Below are the minimum direct gap, electron affinity and ionisation energy of 6 films with (100) faces. They come from PBEsol calculations in VASP. The crystal structures were relaxed with PBE beforehand.

<table>
<tr><th>crystal</th><th>crystal structure</th><th>film</th><th>minimum direct gap (eV)</th><th>electron affinity (eV)</th><th>ionisation energy (eV)</th></tr>
<tr><td>Al3B2P5(100)</td><td>Imm2</td><td>7.2 Å</td><td>1.020</td><td>4.603</td><td>5.509</td></tr>
<tr><td>HfSnO4(100)</td><td>P-42_1m</td><td>4.8 Å</td><td>2.242</td><td>5.594</td><td>7.836</td></tr>
<tr><td>ZrTiO4(100)</td><td>C2/m</td><td>5.1 Å</td><td>2.339</td><td>3.745</td><td>5.971</td></tr>
<tr><td>TiO2(100)</td><td>I4_1/amd</td><td>3.8 Å</td><td>3.017</td><td>4.874</td><td>7.455</td></tr>
<tr><td>ZrO2(100)</td><td>P4_2/nmc</td><td>9.0 Å</td><td>3.033</td><td>2.272</td><td>5.127</td></tr>
<tr><td>HfO2(100)</td><td>P4_2/nmc</td><td>10.8 Å</td><td>3.848</td><td>2.141</td><td>5.954</td></tr>
</table>

The minimum direct gap ranges from 1.020 eV for Al3B2P5(100) to 3.848 eV for HfO2(100). Crystals with a larger electron affinity tend to have a smaller minimum direct gap. An exception is HfSnO4(100). Its electron affinity of 5.594 eV is larger than the 4.603 eV of Al3B2P5(100). Its minimum direct gap of 2.242 eV is larger than the 1.020 eV of Al3B2P5(100).